Ionisation energy, band gap and electron affinity of sheets that contain oxygen: calculated values

The following table covers 8 sheets that contain oxygen. The ionisation energy, band gap and electron affinity given there were calculated in CP2K with LDA. All structures had first been relaxed with rev-vdW-DF2, and the calculations were made on those.

| crystal | form | ionisation energy (eV) | band gap (eV) | electron affinity (eV) |
|---|---|---|---|---|
| V2NiO6 | 2 layers | 6.5 | 0.6 | 5.9 |
| Tl4O3 | single layer | 4.9 | 1.0 | 3.9 |
| NiH2O2 | single layer | 2.2 | 1.1 | 1.1 |
| TiGeO3 | 2 layers | 5.5 | 1.4 | 4.1 |
| MoO3 | single layer | 8.7 | 1.6 | 7.2 |
| V2PbO6 | 2 layers | 7.8 | 1.9 | 5.9 |
| AgPb4ClO4 | single layer | 5.5 | 2.6 | 3.0 |
| PbSeO3 | single layer | 6.3 | 3.6 | 2.7 |

The largest electron affinity belongs to MoO3 (7.2 eV), and the smallest electron affinity to NiH2O2 (1.1 eV). Crystals with a larger electron affinity tend, on the whole, to have a higher ionisation energy as well. An exception can be seen in Tl4O3, whose electron affinity (3.9 eV) is larger than that of PbSeO3 (2.7 eV), while its ionisation energy (4.9 eV) is lower than that of PbSeO3 (6.3 eV).